Crystals of space group Amm2: calculated density and volume per atom

I ran PBE calculations in CP2K 2026.2 for 9 crystals of space group Amm2, and the table gives the density and volume per atom that came out of them.

```json
[
  {"crystal": "NbSe2F", "density (g/cm³)": 3.99, "volume per atom (Å³)": 28.1},
  {"crystal": "La2Ni4SiGe3", "density (g/cm³)": 7.17, "volume per atom (Å³)": 17.6},
  {"crystal": "La2Ni4Si3Ge", "density (g/cm³)": 6.58, "volume per atom (Å³)": 16.9},
  {"crystal": "ZrMoSi3Ge", "density (g/cm³)": 6.12, "volume per atom (Å³)": 15.6},
  {"crystal": "Ti3CoPt2Si2Ge", "density (g/cm³)": 9.05, "volume per atom (Å³)": 14.7},
  {"crystal": "Pd3PtSi4", "density (g/cm³)": 8.88, "volume per atom (Å³)": 14.7},
  {"crystal": "Ba2CaHf3O9", "density (g/cm³)": 7.64, "volume per atom (Å³)": 14.4},
  {"crystal": "IrMoO5", "density (g/cm³)": 6.60, "volume per atom (Å³)": 13.2},
  {"crystal": "CrW2B2C", "density (g/cm³)": 12.25, "volume per atom (Å³)": 10.2}
]
```

Of all the crystals here, CrW2B2C has the highest density (12.25 g/cm³), while NbSe2F has the lowest (3.99 g/cm³). On the whole, the volume per atom is smaller where the density is higher, though not in every case. The tendency does not hold for Ti3CoPt2Si2Ge and IrMoO5. The density of Ti3CoPt2Si2Ge is 9.05 g/cm³ and that of IrMoO5 is 6.60 g/cm³, but the volume per atom of Ti3CoPt2Si2Ge, 14.7 Å³, is larger than the 13.2 Å³ of IrMoO5. The mean atomic mass explains why Ti3CoPt2Si2Ge is denser than IrMoO5 despite its larger volume per atom. It is 80.2 u for Ti3CoPt2Si2Ge but only 52.6 u for IrMoO5.